Each row of the table is one of 6 point defects in crystals that contain bismuth, and the columns give the defect formation energy and gap between filled and empty levels. These values were obtained by calculation with LDA in GPAW.

```json
[
  {"crystal": "ScBiTeSeS", "crystal structure": "–", "defect": "Te-on-S antisite (next to 2 Bi and 4 Sc), sheet, cell of 20 atoms", "defect formation energy (eV)": 1.293, "gap between filled and empty levels (eV)": 0.59},
  {"crystal": "BiSb3Te6", "crystal structure": "–", "defect": "Te vacancy (site 6 of 6), sheet, cell of 19 atoms", "defect formation energy (eV)": 1.307, "gap between filled and empty levels (eV)": 0.30},
  {"crystal": "TlBiTeSe", "crystal structure": "R3m", "defect": "Te-on-Se antisite, cell of 28 atoms", "defect formation energy (eV)": 0.356, "gap between filled and empty levels (eV)": 0.26},
  {"crystal": "CuBiSeO", "crystal structure": "P4/nmm", "defect": "O vacancy, cell of 31 atoms", "defect formation energy (eV)": 3.782, "gap between filled and empty levels (eV)": 0.21},
  {"crystal": "YBiTeO2", "crystal structure": "I4mm", "defect": "Y vacancy, cell of 24 atoms", "defect formation energy (eV)": 8.771, "gap between filled and empty levels (eV)": 0.00},
  {"crystal": "BiSbTe3", "crystal structure": "–", "defect": "Sb vacancy, sheet, cell of 19 atoms", "defect formation energy (eV)": 1.540, "gap between filled and empty levels (eV)": 0.00}
]
```

Scanning the defect formation energy column, you will find the largest value for the Y vacancy in YBiTeO2, at 8.771 eV, and the smallest for the Te-on-Se antisite in TlBiTeSe, at 0.356 eV. A crystal with a higher defect formation energy will, more often than not, have a smaller gap between filled and empty levels. Not every pair follows this rule. The Te-on-S antisite in ScBiTeSeS has a higher defect formation energy than the Te-on-Se antisite in TlBiTeSe (1.293 eV against 0.356 eV), yet its gap between filled and empty levels is larger: 0.59 eV against 0.26 eV. A close match in defect formation energy does not mean a close match in gap between filled and empty levels. With 1.293 eV and 1.307 eV, the Te-on-S antisite in ScBiTeSeS and the Te vacancy in BiSb3Te6 are nearly equal in defect formation energy, yet their gap between filled and empty levels is 0.59 eV and 0.30 eV.

The defects here are neutral, and their energies are for atoms exchanged with the pure elements.